### Table of band gaps for crystals of space group Pmn2_1 that contain oxygen

Here are 6 crystals of space group Pmn2_1 that contain oxygen. The columns show band gaps. These are calculated values. The method is WC, and the program is GPAW. A separate method was used for the structures. They were relaxed with PBE first. The mean atomic mass is known from the formula alone. The calculations do not produce it.

```
crystal  band gap (eV)  mean atomic mass (u)
Li3AsO4          4.122                    20
SiGeO4           2.491                    27
MgZnO2           1.706                    30
TiSiO4           1.635                    23
HfWO5            0.798                    63
WSnO5            0.723                    55
```

Among these crystals, Li3AsO4 has the largest band gap. WSnO5 has the smallest one. There is an inverse trend here. Where the band gap is larger, the mean atomic mass is mostly lower. Not every pair fits. SiGeO4 has the larger band gap, 2.491 eV compared with 1.635 eV for TiSiO4. Its mean atomic mass, 27 u, is higher than the 23 u of TiSiO4.